## Calculated formation energy and density of states near the Fermi level of crystals that contain iridium

Calculations with r2SCAN, carried out in GPAW 26.7.0, yielded the formation energy and density of states near the Fermi level of the 9 crystals that contain iridium shown in the table.

| crystal | formation energy (eV/atom) | DOS within 0.2 eV of the Fermi level (states/eV per atom) |
|---|---|---|
| Al4CoPtIr2 (Cmmm) | -0.903 | 0.2 |
| CuIr (CsCl type) | 0.312 | 1.7 |
| CaIr2As2 (I4/mmm) | -0.627 | 0.4 |
| Ir2RuSi6 (P-3m1) | -0.414 | 0.4 |
| AlCuIr (C2/m) | -0.401 | 0.5 |
| NiIrSi4 (R-3m) | -0.429 | 0.2 |
| IrMo (R-3m) | -0.111 | 0.8 |
| LaIrGe3 (I4mm) | -0.786 | 0.3 |
| Ni3IrSi4 (Pm) | -0.535 | 0.2 |

The highest formation energy in the table is found for CuIr (0.312 eV/atom), the lowest for Al4CoPtIr2 (-0.903 eV/atom). A higher density of states near the Fermi level is in general accompanied by a higher formation energy. One departure is seen for CaIr2As2, whose density of states near the Fermi level of 0.4 states/eV per atom is higher than the 0.2 states/eV per atom of NiIrSi4, while its formation energy of -0.627 eV/atom is lower than the -0.429 eV/atom of NiIrSi4.